### Crystals of three elements, formation energy and volume per atom

The table below lists 17 crystals of three elements with their formation energy and volume per atom. All values were calculated with PBE in GPAW.

```
crystal           formation energy (eV/atom)  volume per atom (Å³)
In2PN (R3m)                            0.101                  20.9
CuAu2Ge3 (P-3m1)                       0.027                  18.8
HfRu2W (Pmmm)                         −0.160                  16.1
Al2BiP (R3m)                          −0.161                  26.5
TiAl4C4 (P-3m1)                       −0.251                  11.3
Al2SbP (R3m)                          −0.321                  25.2
InAgS2 (R-3m)                         −0.354                  20.3
Ti2SiSn (Pmn2_1)                      −0.377                  17.8
BaCd3Te4 (Pm-3m)                      −0.481                  33.6
AgGaS2 (I-42d)                        −0.516                  22.3
Ta2NbC3 (C2/m)                        −0.655                  11.2
Hf2Nb4C5 (C2)                         −0.797                  12.7
Al4Pt3Rh (R3)                         −0.985                  14.7
GeCO4 (Cc)                            −1.185                  12.6
CsPbBr3 (Pnma)                        −1.416                  40.4
NbMoO5 (I4mm)                         −2.181                  18.4
NaFeF3 (Cmcm)                         −2.220                  12.3
```

The volume per atom is largest for CsPbBr3 (40.4 Å³) and smallest for Ta2NbC3 (11.2 Å³). The volume per atom does not follow the formation energy in any clear way in this set.